The table lists the density and mean nearest-neighbour distance of 11 crystals of three elements, calculated with SevenNet-0 in SevenNet 0.13.0. Mean atomic masses are obtained from the formula and are not results of the calculations.

| crystal | structure | density (g/cm³) | mean atomic mass (u) | mean nearest-neighbour distance (Å) |
|---|---|---|---|---|
| TiWO5 | Amm2 | 5.52 | 44.53 | 1.91 |
| ZnAuP3 | C2/m | 6.23 | 71.05 | 2.29 |
| Zr3Si3N8 | R3 | 4.52 | 33.57 | 1.82 |
| CaV2O6 | Fm-3m | 3.72 | 26.44 | 1.97 |
| Ga2AsN | P-4m2 | 5.45 | 57.09 | 2.17 |
| Ba2Si3Ge | Imm2 | 4.44 | 71.92 | 2.71 |
| ZrFe6Ge6 | P6/mmm | 7.95 | 66.31 | 2.52 |
| Pd5PtSi3 | Amm2 | 10.19 | 90.16 | 2.46 |
| LiCo2O4 | P2/m | 4.69 | 26.97 | 1.93 |
| MgCoO3 | R-3 | 4.50 | 26.25 | 1.89 |
| ZrNb5N6 | Cmmm | 7.70 | 53.32 | 2.19 |

The mean nearest-neighbour distance is largest for Ba2Si3Ge (2.71 Å) and smallest for Zr3Si3N8 (1.82 Å). Where the mean atomic mass is higher, the mean nearest-neighbour distance is usually larger too. The trend does not hold for TiWO5 and CaV2O6. Although the mean atomic mass of TiWO5 is higher (44.53 u compared with 26.44 u), its mean nearest-neighbour distance is smaller, at 1.91 Å against 1.97 Å.